Below are minimum direct gaps of 20 crystals that contain nitrogen. None of the values is measured. They were computed in GPAW 26.7.0 with SCAN. The geometries are r2SCAN-relaxed. Mean atomic mass is derived from the formula. It is not an output of the calculations.

| crystal | structure | minimum direct gap (eV) | mean atomic mass (u) |
|---|---|---|---|
| Li3N | ReO3 type | 2.0 | 8.71 |
| Sc2AlBN4 | Pm | 0.7 | 22.97 |
| TiSiN2O | Cc | 2.8 | 23.99 |
| YAl5N6 | P-3m1 | 1.6 | 25.65 |
| Sc5AlN6 | P4/mmm | 0.5 | 27.98 |
| YSc3Al2N6 | Cm | 3.1 | 30.15 |
| YScAl2N4 | P4mm | 0.6 | 30.48 |
| YScBN3 | Imm2 | 1.1 | 31.12 |
| GaAlN2 | P-4m2 | 3.4 | 31.18 |
| GaAlN2 | I-42d | 3.5 | 31.18 |
| Mg2SiSnN4 | C2 | 2.8 | 31.43 |
| ZrSiN2O | Cc | 3.8 | 32.66 |
| YSc5N6 | P4/mmm | 0.4 | 33.14 |
| Y3Sc2AlN6 | Cm | 1.0 | 38.97 |
| AlIn2BN4 | Pm | 1.0 | 40.43 |
| YN | P6_3/mmc | 1.4 | 51.46 |
| NaSnN | P6_3mc | 1.7 | 51.90 |
| ZnInNO | Pmc2_1 | 0.4 | 52.55 |
| NbN | I4_1md | 0.9 | 53.46 |
| MgHfN2 | P3m1 | 3.7 | 57.70 |

YScBN3 and GaAlN2 (I-42d) have nearly the same mean atomic mass: 31.12 u and 31.18 u. Their minimum direct gaps differ clearly: 1.1 eV and 3.5 eV. In this set, the minimum direct gap does not follow the mean atomic mass in any clear way. Mean minimum direct gap: 3.1 eV for the 3 crystals that contain silicon, 1.6 eV for all others.